## Computed density of states near the Fermi level and work function for films that contain gold

The values in the table below are the density of states near the Fermi level and work function of 15 films that contain gold, calculated with r2SCAN using VASP. Before these calculations, the structures were relaxed with PBEsol.

```
crystal             crystal structure                     film  DOS within 0.2 eV of the Fermi level (states/eV per atom)  work function (eV)
LaAu(010)                        Cmcm                    5.7 Å                                                       1.09                 2.6
Y5Sc10Au3Te12(001)                  –   9 Å, Sc at the surface                                                       0.74                 3.3
LaAu2(110)                          –   8 Å, Au at the surface                                                       0.71                 3.3
YAuPb(110)               half-Heusler                   11.9 Å                                                       0.38                 3.9
Hf2Au(001)                          –  12 Å, Hf at the surface                                                       1.37                 4.1
In2Au(111)               antifluorite                   11.3 Å                                                       0.46                 4.2
InNiAuSn(11-20)                  P3m1                    8.3 Å                                                       0.54                 4.5
Ti3Au4Hg2(001)                      –  13 Å, Hg at the surface                                                       0.49                 4.5
CuAuSn2(010)                     Imm2                    5.2 Å                                                       0.56                 4.5
Ti2CuAu(110)                     P4mm                    9.0 Å                                                       0.74                 4.5
ScAuGe(10-10)                  P6_3mc                    3.7 Å                                                       1.06                 4.5
Ta6Au(111)                          –  13 Å, Au at the surface                                                       1.17                 4.6
MnAu4(110)                       I4/m                   13.7 Å                                                       0.31                 4.8
Ni3Au2(0001)                        –  10 Å, Au at the surface                                                       0.93                 4.9
Ni2Au(0001)                         –  12 Å, Au at the surface                                                       1.15                 5.0
```

The largest work function belongs to Ni2Au(0001) and the smallest work function belongs to LaAu(010), with values of 5.0 eV and 2.6 eV. In this set of crystals, knowing the work function tells you little about the density of states near the Fermi level. The 3 crystals that contain nickel have a mean work function of 4.8 eV, while the others average 4.1 eV.